The table below lists the lattice parameter a and elastic constant C44 of 14 crystals of space group P3m1 that contain carbon, all calculated with PBEsol in GPAW.

| crystal | a (Å) | C44 (GPa) |
|---|---|---|
| Ge2PbC3 | 3.39 | 89 |
| TiMo2SiC4 | 3.31 | 67 |
| Ge7C | 3.83 | 43 |
| K2Sn2TeC | 3.81 | 13 |
| MoSi3C4 | 3.09 | 107 |
| NbWSiC | 2.97 | 178 |
| Si2GeC3 | 3.14 | 151 |
| VMo2SiC4 | 3.31 | 74 |
| Si3GeC4 | 3.12 | 147 |
| ZrSiC2 | 3.32 | 35 |
| TiSi3C4 | 3.14 | 48 |
| Si2PbC3 | 3.28 | 94 |
| TaWSiC | 2.97 | 187 |
| ZrGeC2 | 3.45 | 37 |

On the whole, the elastic constant C44 decreases as the lattice parameter a increases. Not every pair follows this. Although Ge2PbC3 has a larger lattice parameter a than TiSi3C4 (3.39 Å against 3.14 Å), its elastic constant C44 is higher (89 GPa against 48 GPa). Comparing Ge7C with ZrSiC2 gives a further exception. With a lattice parameter a of 3.83 Å, Ge7C lies above ZrSiC2 at 3.32 Å, so Ge7C has the larger lattice parameter a. Even so, its elastic constant C44 of 43 GPa is higher than the 35 GPa found for ZrSiC2. Averaged over the 10 crystals that contain silicon, the elastic constant C44 is 109 GPa, against 46 GPa for the remaining crystals.